# Gap between filled and empty levels and maximum atomic spin moment for a set of point defects in crystals that contain strontium

Here we compare 9 point defects in crystals that contain strontium. For each one the table gives the gap between filled and empty levels and maximum atomic spin moment. The values come from PBE calculations in CP2K.

```
crystal       crystal structure                        defect  gap between filled and empty levels (eV)  max. spin moment of an atom (μB)
Ba2SrZr2SnO9               Cmmm     N-doped, cell of 30 atoms                                      0.65                              0.89
SrCu2O2                I4_1/amd                       12.5% F                                      0.13                              0.19
Sr2NCl                     R-3m    In-doped, cell of 28 atoms                                      0.09                              0.54
SrMoO4                   I4_1/a     V-doped, cell of 24 atoms                                      0.03                              0.25
BaSrTi2O6                  Imm2     V-doped, cell of 40 atoms                                      0.03                              0.91
Sr3Ti2O7                 I4/mmm                       14.3% N                                      0.00                              0.86
SrTiO3         cubic perovskite  Sr vacancy, cell of 39 atoms                                      0.00                              0.00
SrHfO3                   I4/mcm     V-doped, cell of 40 atoms                                      0.00                              1.06
Ba3SrNb2O9                P-3m1    Ti-doped, cell of 30 atoms                                      0.00                              0.17
```

We find no clear link between the maximum atomic spin moment and the gap between filled and empty levels in these crystals. The Sr vacancy in SrTiO3 shows the smallest maximum atomic spin moment, 0.00 μB. V-doped SrHfO3 shows the largest, 1.06 μB.